## Computed elastic constant C12, shear modulus and lattice thermal conductivity at 300 K across crystals of two elements

We calculate elastic constant C12, shear modulus and lattice thermal conductivity at 300 K for 7 crystals of two elements with PET-OMAD-S, using UPET, and list them below. Mean atomic masses come from the chemical formulas, not from the calculations.

| crystal | structure | C12 (GPa) | shear modulus (GPa) | lattice thermal conductivity at 300 K (W/(m K)) | mean atomic mass (u) |
|---|---|---|---|---|---|
| BaSe | rock salt | 13.9 | 20.6 | 5.97 | 108 |
| CdTe | zinc blende | 35.4 | 13.6 | 6.91 | 120 |
| InSb | zinc blende | 38.2 | 23.4 | 13.87 | 118 |
| GaAs | wurtzite | 47.3 | 36.7 | 27.11 | 72 |
| HfC | zinc blende | 139.3 | 42.6 | 32.76 | 95 |
| Si9Ge | I-4 | 52.2 | 49.6 | 37.84 | 33 |
| Si3Ge | R3m | 50.9 | 48.0 | 62.17 | 39 |

Of all entries, CdTe shows the lowest shear modulus, 13.6 GPa, and Si9Ge the highest shear modulus, 49.6 GPa. Crystals with a higher mean atomic mass tend to have a lower shear modulus. Not every pair follows the rule. The mean atomic mass of InSb is higher than that of BaSe, 118 u against 108 u, yet its shear modulus, 23.4 GPa, is higher than that of BaSe, 20.6 GPa.